Table: volume per atom, maximum zone-centre phonon frequency without LO shift, elastic constant C44 and bulk modulus of crystals that contain niobium

Each row of the table is one of 9 crystals that contain niobium. The columns hold volume per atom, maximum zone-centre phonon frequency without LO shift, elastic constant C44 and bulk modulus, and these were computed in UPET 0.3.1 with PET-OMat-S.

| crystal | volume per atom (Å³) | max. phonon at Γ, no LO shift (cm⁻¹) | C44 (GPa) | bulk modulus (GPa) |
|---|---|---|---|---|
| ZrTi3NbN5 (I4mm) | 10.49 | 592 | 110 | 267.0 |
| Nb5VN6 (P-6m2) | 10.58 | 650 | 136 | 316.8 |
| Ta3Nb2C5 (R-3m) | 11.31 | 637 | 204 | 303.8 |
| TaNb2C3 (P-3m1) | 11.37 | 620 | 200 | 294.0 |
| ZrNb3C2N2 (P3m1) | 11.45 | 690 | 101 | 267.8 |
| NbCo6Mo (P-6m2) | 11.76 | 282 | 102 | 222.8 |
| La2TaNbN4 (P-6m2) | 13.56 | 657 | 121 | 204.8 |
| NbAl6W (P4/mmm) | 15.59 | 367 | 93 | 130.7 |
| Cs3NbAl2Si3 (P-62m) | 34.26 | 384 | 9 | 29.6 |

The volume per atom is largest for Cs3NbAl2Si3 (34.26 Å³) and smallest for ZrTi3NbN5 (10.49 Å³). The bulk modulus and the volume per atom tend to move in opposite directions. A crystal with a higher bulk modulus usually has a smaller volume per atom. The tendency does not hold everywhere. Take Ta3Nb2C5 and ZrTi3NbN5. The bulk modulus of Ta3Nb2C5 is 303.8 GPa and that of ZrTi3NbN5 is 267.0 GPa, so Ta3Nb2C5 has the higher bulk modulus. Even so, the volume per atom of Ta3Nb2C5 is larger than that of ZrTi3NbN5, 11.31 Å³ compared with 10.49 Å³.